For 7 crystals of space group Pm that contain platinum we calculated the density of states near the Fermi level, formation energy, lattice parameter b and mean nearest-neighbour distance with r2SCAN in GPAW. The values are set out in the following table.

```
crystal      DOS within 0.2 eV of the Fermi level (states/eV per atom)  formation energy (eV/atom)  b (Å)  mean nearest-neighbour distance (Å)
CoNiPt2Si4                                                        0.28                      -0.576   3.46                               2.3218
Co3PtSi2Sn2                                                       0.54                      -0.099   3.49                               2.3414
CoPt3Si4                                                          0.26                      -0.624   3.53                               2.3581
Ni2Pt2SiGe3                                                       0.34                      -0.432   3.56                               2.3674
Ti2Co3PtSi2                                                       0.73                      -0.367   3.91                               2.3772
CoNiPt2Ge4                                                        0.35                      -0.354   3.58                               2.3819
Al4CoNiPt2                                                        0.29                      -0.758   3.94                               2.4515
```

The largest lattice parameter b belongs to Al4CoNiPt2 (3.94 Å) and the smallest to CoNiPt2Si4 (3.46 Å). A larger lattice parameter b tends to go with a larger mean nearest-neighbour distance, although not in every case. Compare Ti2Co3PtSi2 with CoNiPt2Ge4: lattice parameter b 3.91 Å against 3.58 Å, mean nearest-neighbour distance 2.3772 Å against 2.3819 Å. Here the larger lattice parameter b comes with a smaller mean nearest-neighbour distance, contrary to the tendency.